### Crystals of three elements: volume per atom and formation energy

Below are 12 crystals of three elements. For each one the table gives the volume per atom and formation energy, as calculated with PBE in GPAW 26.7.0.

<table>
<tr><th>crystal</th><th>structure</th><th>volume per atom (Å³)</th><th>formation energy (eV/atom)</th></tr>
<tr><td>MnCrB8</td><td>C2/m</td><td>7.4</td><td>-0.2854</td></tr>
<tr><td>HfNb3N4</td><td>Pm-3m</td><td>11.0</td><td>-1.1664</td></tr>
<tr><td>TiMnCo2</td><td>Heusler</td><td>12.5</td><td>-0.2876</td></tr>
<tr><td>LaZn3C2</td><td>P6/mmm</td><td>13.9</td><td>0.6355</td></tr>
<tr><td>BePt2Ge</td><td>Heusler</td><td>13.9</td><td>-0.2894</td></tr>
<tr><td>BaSnO3</td><td>cubic perovskite</td><td>14.6</td><td>-2.1669</td></tr>
<tr><td>Cd2AgAu</td><td>Heusler</td><td>19.3</td><td>-0.1428</td></tr>
<tr><td>GaAlP2</td><td>I-42d</td><td>21.1</td><td>-0.5240</td></tr>
<tr><td>Mg2SeS</td><td>Ima2</td><td>24.9</td><td>-1.3377</td></tr>
<tr><td>In2AuSb2</td><td>P-3m1</td><td>25.6</td><td>0.1019</td></tr>
<tr><td>Sr2ZnBi2</td><td>Ibam</td><td>34.3</td><td>-0.7044</td></tr>
<tr><td>K6ZnTe4</td><td>P6_3mc</td><td>40.0</td><td>-0.9652</td></tr>
</table>

There is no obvious link between formation energy and volume per atom among these crystals.